Volume per atom and density across a set of crystals of space group P-43m

For 6 crystals of space group P-43m, the table gives volume per atom and density as calculated with PBE in VASP. The mean atomic mass needs no calculation of the crystal, since the formula fixes it. Keep in mind that volumes from PBE are usually slightly too large, so the densities are slightly too low.

```
crystal  mean atomic mass (u)  volume per atom (Å³)  density (g/cm³)
Ba4Er                     143                 58.61             4.06
SiTe7                     115                 42.15             4.54
Mn3GeO4                    38                 20.06             3.12
Mg4Se                      35                 26.65             2.20
RuH4Cl                     23                 12.47             3.12
LiBe4                       9                 10.94             1.30
```

- In most cases, the mean atomic mass is higher where the volume per atom is larger.
- Against the trend, the mean atomic mass of Mg4Se (35 u) is lower than that of Mn3GeO4 (38 u), even though the volume per atom of Mg4Se is larger, 26.65 Å³ against 20.06 Å³.
- Looking at the volume per atom alone, the range runs from 10.94 Å³ for LiBe4 to 58.61 Å³ for Ba4Er.